**Calculated band gap, volume per atom and density of crystals that contain cadmium**

For 13 crystals that contain cadmium, the band gap, volume per atom and density were calculated with r2SCAN. The calculations were run in the unnamed plane-wave code, and the results are collected in the table below. The mean atomic mass is not a calculated result. It follows directly from the chemical formula.

| crystal | structure | band gap (eV) | volume per atom (Å³) | mean atomic mass (u) | density (g/cm³) |
|---|---|---|---|---|---|
| Sr2CdWO6 | Fm-3m | 3.4 | 13.9 | 56.75 | 6.8 |
| In2CdF4 | I4/mmm | 2.7 | 18.6 | 59.72 | 5.3 |
| GaInCdSe4 | I-4 | 1.7 | 27.5 | 87.55 | 5.3 |
| ZnCd3SeS3 | Amm2 | 1.6 | 24.7 | 72.22 | 4.9 |
| Cd3TeS2 | I-4m2 | 1.0 | 28.4 | 88.16 | 5.2 |
| CdHgS2 | Pna2_1 | 0.7 | 25.7 | 94.28 | 6.1 |
| CdSn4Te5 | I4 | 0.0 | 31.4 | 122.53 | 6.5 |
| Mg7Cd | P-6m2 | 0.0 | 22.0 | 35.32 | 2.7 |
| LiCdPd5Pt | P4/mmm | 0.0 | 15.1 | 105.82 | 11.7 |
| CdPbO2 | P4/mmm | 0.0 | 15.5 | 87.90 | 9.4 |
| Al2GaCd3Bi3Te3 | Cm | 0.0 | 33.6 | 122.55 | 6.1 |
| CdHg3Se4 | Cm | 0.0 | 29.4 | 128.76 | 7.3 |
| CdCo2Si | P4/mmm | 0.0 | 12.3 | 64.59 | 8.7 |

The volume per atom ranges from 12.3 Å³ for CdCo2Si to 33.6 Å³ for Al2GaCd3Bi3Te3. In general, the volume per atom rises with the mean atomic mass, though not in every case.

LiCdPd5Pt and GaInCdSe4 run against this tendency. LiCdPd5Pt has the higher mean atomic mass (105.82 u against 87.55 u), yet its volume per atom is smaller (15.1 Å³ against 27.5 Å³). CdCo2Si and Mg7Cd form a second exception. CdCo2Si has the higher mean atomic mass of the two, at 64.59 u against 35.32 u. Its volume per atom, however, is smaller than that of Mg7Cd, at 12.3 Å³ against 22.0 Å³.